# Table of formation energy, band gap on the k-point mesh and net spin moment per atom: crystals that contain nickel

Listed below are 15 crystals that contain nickel together with their formation energy, band gap on the k-point mesh and net spin moment per atom. The values come from PBE+U calculations performed in VASP. Zero stands for any gap under 0.1 eV.

```
crystal              formation energy (eV/atom)  gap on the k-point mesh (eV)  net moment per atom (μB)
HfTlNiF7 (Cmcm)                           −3.21                          4.56                     0.200
Ba3SrNi2O6 (Cc)                           −2.34                          2.78                     0.000
BaNi2B2O6 (I4/mcm)                        −2.30                          2.75                     0.000
Na2VNiF7 (Imma)                           −2.94                          2.55                     0.000
K2NiHgF6 (Fm-3m)                          −2.44                          1.98                     0.000
Ni3GeO5 (P4/nmm)                          −1.46                          1.90                     0.000
LiFeNi2O4 (P-42_1m)                       −1.32                          1.59                     0.000
NaZrNiO4 (Imma)                           −2.35                          0.26                     0.143
EuNi4Ge2 (P4_2/mnm)                       −0.36                          0.00                     1.024
GdMn2Co9Ni (Imm2)                         −0.02                          0.00                     0.995
Gd3Ni4Si2P2 (Immm)                        −0.97                          0.00                     1.965
Li3Cr2NiO6 (C2/m)                         −2.12                          0.00                     0.583
Na3CoNi4O8 (C2/m)                         −1.37                          0.00                     0.125
Cd2FeNi3O8 (R-3m)                         −1.22                          0.00                     0.571
SrMn4Ni3O12 (Im-3)                        −1.75                          0.00                     0.900
```

Crystals with a higher formation energy tend to have a smaller band gap on the k-point mesh, although the trend is not without exceptions. One departure concerns LiFeNi2O4 and Li3Cr2NiO6. The formation energy is −1.32 eV/atom for LiFeNi2O4 and −2.12 eV/atom for Li3Cr2NiO6, while the band gap on the k-point mesh is 1.59 eV and 0.00 eV respectively, so the band gap on the k-point mesh of LiFeNi2O4 is larger despite the higher formation energy.